## Computed shear modulus, band gap and maximum zone-centre phonon frequency without LO shift of crystals that contain hafnium

Here we look at 7 crystals that contain hafnium. For each one the table gives shear modulus, band gap and maximum zone-centre phonon frequency without LO shift, calculated with GFN1-xTB using tblite.

```
crystal   structure  shear modulus (GPa)  band gap (eV)  max. phonon at Γ, no LO shift (cm⁻¹)
HfSi5N8       F-43m               108.12          2.353                                888.68
HfSi3C4        Amm2                75.44          1.244                                767.69
HfSi5N8         I-4                66.24          2.038                                854.64
HfSi5N8          Pm                54.56          1.826                                964.07
HfSi4C5        P3m1                45.05          1.245                                852.40
HfW3Se8          P1                24.00          0.000                                261.22
Zr2HfWS8       C2/m                12.43          0.000                                318.45
```

Most crystals with a larger band gap also have a higher maximum zone-centre phonon frequency without LO shift. This is a tendency, not a strict rule. HfSi5N8 (F-43m) and HfSi5N8 (Pm) go against this tendency. HfSi5N8 (F-43m) has the larger band gap of the two (2.353 eV and 1.826 eV), but its maximum zone-centre phonon frequency without LO shift of 888.68 cm⁻¹ is lower than that of HfSi5N8 (Pm), which is 964.07 cm⁻¹. HfSi5N8 (Pm) has the highest maximum zone-centre phonon frequency without LO shift in the table, 964.07 cm⁻¹. At the other end, HfW3Se8 has the lowest maximum zone-centre phonon frequency without LO shift, 261.22 cm⁻¹. It helps to look at a subset. Among the crystals, 3 contain nitrogen. Their mean maximum zone-centre phonon frequency without LO shift is 902.46 cm⁻¹, against 549.94 cm⁻¹ for the remaining ones.